A look at defect formation energy and gap between filled and empty levels across silicon vacancies in crystals that contain silicon

So what's in the table: 17 silicon vacancies in crystals that contain silicon, with defect formation energy and gap between filled and empty levels for each, worked out using PBEsol in Quantum ESPRESSO.

```
crystal     crystal structure                                                               defect  defect formation energy (eV)  gap between filled and empty levels (eV)
W2MoSi6                  C222            Si vacancy (next to 1 Mo, 5 Si and 4 W), cell of 35 atoms                          1.38                                      0.00
Si7Sn                      R3                          Si vacancy (next to 3 Si), cell of 31 atoms                          0.99                                      0.00
Si13Ge3                    Cm                         Si vacancy (site 12 of 13), cell of 31 atoms                          3.01                                      0.00
SrCaSi                   Pnma                                         Si vacancy, cell of 23 atoms                          2.52                                      0.00
Si13Sn                    R3m                         Si vacancy (site 12 of 13), cell of 41 atoms                          3.29                                      0.00
Si5GeN8                    Pm                           Si vacancy (site 1 of 5), cell of 27 atoms                         11.79                                      0.00
Si7Ge                      Pm                           Si vacancy (site 5 of 7), cell of 31 atoms                          3.53                                      0.00
Si3Ge3N8                   Pm                           Si vacancy (site 3 of 3), cell of 27 atoms                         11.69                                      0.00
ZnSiAs2                 I-42d  Si vacancy, −1% biaxial strain in the (001) plane, cell of 31 atoms                          3.00                                      0.00
YScSi2O7                   C2                                         Si vacancy, cell of 32 atoms                         13.21                                      0.18
TiSi2C3                  P3m1                           Si vacancy (site 2 of 4), cell of 47 atoms                          6.86                                      0.34
ZrSi5N8                   I-4                           Si vacancy (site 1 of 2), cell of 27 atoms                          7.48                                      0.35
LiSiBO4                   I-4                                         Si vacancy, cell of 34 atoms                         15.11                                      0.36
SiGeO4                     Pc                                         Si vacancy, cell of 23 atoms                         15.01                                      1.20
Si2GeSn3N8               Imm2                                         Si vacancy, cell of 27 atoms                          7.00                                      1.60
Si2Ge3SnN8               Imm2                                         Si vacancy, cell of 27 atoms                          8.76                                      1.90
ZrSiO4                   Imm2                                         Si vacancy, cell of 35 atoms                         13.47                                      2.55
```

The Si vacancy in LiSiBO4 has the highest defect formation energy here, 15.11 eV. At the other end is the Si vacancy in Si7Sn, with 0.99 eV. Roughly speaking, crystals with a higher defect formation energy tend to have a larger gap between filled and empty levels too.

One exception is the Si vacancy in Si5GeN8 against the Si vacancy in TiSi2C3: the Si vacancy in Si5GeN8 has the higher defect formation energy (11.79 eV versus 6.86 eV), but its gap between filled and empty levels is smaller, 0.00 eV versus 0.34 eV. Compare the Si vacancy in YScSi2O7 with the Si vacancy in Si2GeSn3N8 as well: the Si vacancy in YScSi2O7 has a higher defect formation energy, 13.21 eV against 7.00 eV, and still its gap between filled and empty levels of 0.18 eV is smaller than the 1.60 eV we get for the Si vacancy in Si2GeSn3N8. Take the 4 crystals that contain oxygen: mean defect formation energy 14.20 eV. The others: mean defect formation energy 5.48 eV.

A note on the defects: they are neutral, and the energies assume atoms are exchanged with the pure elements.